Formation energy, effective electron mass and band gap of crystals that contain caesium

This table covers 10 crystals that contain caesium. Their formation energy, effective electron mass and band gap were calculated in SIESTA 5.4.2 at the PBEsol level. Mean atomic masses come from the chemical formulas, not from the calculations.

```
crystal,structure,formation energy (eV/atom),mean atomic mass (u),electron mass (mₑ),band gap (eV)
Cs2AlCuCl6,P-3m1,-1.76,56.9,0.533,2.4
Cs3NaCl4,Pm-3m,-2.08,70.4,0.483,4.1
Cs2GaCuCl6,P-3m1,-1.57,61.2,0.845,0.9
CsRbNaYCl6,F-43m,-2.36,54.3,1.367,5.0
Cs2ZnCdO3,Pc,-1.31,70.2,0.197,0.9
CsLi2Sb,Heusler,-0.45,67.1,0.353,0.7
Cs4SnPb3Br12,Im-3m,-1.54,111.5,0.167,1.1
CsRbTeI6,F-43m,-1.14,123.0,0.231,1.0
Cs3RbI3Cl,R-3m,-1.97,112.5,0.339,3.7
Cs2SnF6,Fm-3m,-2.87,55.4,0.858,5.4
```

The largest band gap in the table belongs to Cs2SnF6 (5.4 eV), the smallest to CsLi2Sb (0.7 eV). As the band gap rises, the formation energy mostly drops, though not in every case. Compare CsRbTeI6 and Cs2GaCuCl6: CsRbTeI6 has the larger band gap, 1.0 eV against 0.9 eV, yet its formation energy of -1.14 eV/atom is higher than the -1.57 eV/atom found for Cs2GaCuCl6. Usually, PBEsol gives band gaps smaller than those measured.